The table below lists the gap between filled and empty levels, maximum shift of a host atom, outward shift of the neighbours and defect formation energy of 10 point defects in crystals that contain tin, all calculated with r2SCAN in the unnamed code.

| crystal | crystal structure | defect | gap between filled and empty levels (eV) | max. shift of a host atom (Å) | mean outward shift of neighbours (Å) | defect formation energy (eV) |
|---|---|---|---|---|---|---|
| Si3SnO8 | Immm | Si vacancy (site 1 of 2), cell of 47 atoms | 0.00 | 0.3 | 0.23 | 13.76 |
| Ge2SnN4 | P2_1/m | Sn vacancy, cell of 27 atoms | 0.51 | 0.4 | 0.02 | 7.73 |
| SnC | P6_3mc | Sn-on-C antisite (site 1 of 3), cell of 48 atoms | 0.00 | 0.5 | 0.33 | 4.98 |
| BaSnP2O8 | C2/m | O vacancy (site 2 of 3), cell of 35 atoms | 4.11 | 0.3 | -0.26 | 4.23 |
| Cd6SnO8 | Fm-3m | O vacancy (5-fold site), cell of 29 atoms | 0.00 | 0.1 | 0.00 | 3.77 |
| SnPb6Se6S | R3m | Se vacancy (site 2 of 6), cell of 41 atoms | 0.38 | 0.2 | -0.11 | 2.55 |
| Si2Ge3SnN8 | R3m | N vacancy (next to 3 Ge and 1 Sn), cell of 27 atoms | 0.00 | 0.4 | -0.09 | 2.13 |
| PdSnS | Pca2_1 | S-on-Pd antisite, cell of 24 atoms | 0.21 | 0.2 | 0.17 | 1.19 |
| Ge3SnTe2Se2 | Pm | Ge vacancy (site 1 of 3), cell of 31 atoms | 0.00 | 0.2 | 0.19 | 0.38 |
| Si5Ge7Sn2 | Imm2 | Ge-on-Sn antisite, cell of 28 atoms | 0.38 | 0.2 | -0.13 | -0.18 |

A larger gap between filled and empty levels mostly goes with a smaller outward shift of the neighbours in this table, although the trend is not strict. Not all crystals follow this pattern. The gap between filled and empty levels is larger for the S-on-Pd antisite in PdSnS (0.21 eV) than for the N vacancy in Si2Ge3SnN8 (0.00 eV), whereas the outward shift of the neighbours of the S-on-Pd antisite in PdSnS (0.17 Å) is larger than that of the N vacancy in Si2Ge3SnN8 (-0.09 Å). Of all the crystals in the table, the Sn-on-C antisite in SnC has the largest outward shift of the neighbours at 0.33 Å, while the O vacancy in BaSnP2O8 has the smallest outward shift of the neighbours at -0.26 Å.

The defects are neutral, and their energies are given for atoms exchanged with the pure elements.